### Calculated mean nearest-neighbour distance and density for crystals of two elements

We run PET-OMat-S calculations in UPET on 13 crystals of two elements and collect their mean nearest-neighbour distance and density in the table below. The formula alone fixes the mean atomic mass, so that column needs no calculation.

```
crystal  structure  mean nearest-neighbour distance (Å)  density (g/cm³)  mean atomic mass (u)
FeO      rock salt                                 2.20            5.633                    36
Cd4Pt3        C2/m                                 2.74           11.700                   148
WP       rock salt                                 2.49           11.560                   107
RuOs       WC type                                 2.68           17.223                   146
FeSi          C2/m                                 2.35            5.745                    42
TiGe2         Cmcm                                 2.64            6.521                    64
Fe3Pd        Fm-3m                                 2.56            8.788                    68
NbSi2       P6_222                                 2.59            5.574                    50
Co2Sb       P4/nmm                                 2.53            9.054                    80
SrSi          Cmcm                                 2.88            3.447                    58
AlOs3        Fm-3m                                 2.66           17.187                   149
Ni3Sn     P6_3/mmc                                 2.57            9.486                    74
Al2Se3        Immm                                 2.53            4.422                    58
```

If we scan the density column, RuOs comes out on top and SrSi ends up at the bottom. The table shows a clear tendency. Crystals whose density is higher mostly have a mean atomic mass that is higher too. One exception shows up with FeO and SrSi: FeO has the higher density (5.633 g/cm³ against 3.447 g/cm³), and still its mean atomic mass is lower, 36 u against 58 u. Why is SrSi less dense than FeO when its atoms are heavier? It comes down to room. The volume per atom of SrSi is 27.87 Å³, while that of FeO is 10.59 Å³, and density is mass over volume per atom. We get a mean density of 4.922 g/cm³ for the 3 crystals that contain silicon and 10.157 g/cm³ for all the others.